The table below lists the volume per atom and density of 20 crystals of three elements, calculated with rev-vdW-DF2 in VASP 6.6.1. The mean atomic mass in the table is not a result of the calculations. It follows directly from the chemical formula.

| crystal | mean atomic mass (u) | volume per atom (Å³) | density (g/cm³) |
|---|---|---|---|
| NbFeTe4 (Pm) | 109.86 | 24.487 | 7.45 |
| Cr2PCl (R3m) | 42.60 | 19.170 | 3.69 |
| Mo3SnS8 (Pmm2) | 55.25 | 19.105 | 4.80 |
| TiNbN2 (P4/mmm) | 42.20 | 10.273 | 6.82 |
| WSnS4 (P3m1) | 71.80 | 20.517 | 5.81 |
| Sn5PbO8 (P-1) | 66.34 | 17.406 | 6.33 |
| Hg4Se3S (Cc) | 133.92 | 26.583 | 8.37 |
| CoAgO4 (Amm2) | 38.47 | 10.326 | 6.19 |
| Mo4Se3S5 (P3m1) | 65.08 | 18.796 | 5.75 |
| SiSeS (Pccm) | 46.37 | 25.867 | 2.98 |
| AuC2N3 (Cmcm) | 43.84 | 13.967 | 5.21 |
| MnAsTe3 (C2/m) | 102.53 | 27.256 | 6.25 |
| Al4Ni3Ag (P4/mmm) | 48.98 | 12.945 | 6.28 |
| SnIBr (P3m1) | 108.50 | 37.238 | 4.84 |
| InB3N4 (Pm) | 25.41 | 8.778 | 4.81 |
| SiGe2Pb (P-4m2) | 95.14 | 26.971 | 5.86 |
| WMoS6 (P4cc) | 59.02 | 23.962 | 4.09 |
| Sc2Ge2Te5 (P3m1) | 97.02 | 28.584 | 5.64 |
| W2Te3Se (P2_1/m) | 138.24 | 24.971 | 9.19 |
| WBiF (P-6m2) | 137.27 | 18.957 | 12.02 |

With 37.238 Å³, the volume per atom of SnIBr is the largest in this table. The volume per atom of InB3N4, 8.778 Å³, is the smallest. As a tendency, a crystal with a higher mean atomic mass also has a larger volume per atom. One exception is WBiF, whose mean atomic mass of 137.27 u is higher than the 46.37 u of SiSeS, whilst its volume per atom, 18.957 Å³, is smaller than 25.867 Å³. On average, the volume per atom is 11.006 Å³ for the 3 crystals that contain nitrogen. For the remaining crystals it is 22.538 Å³.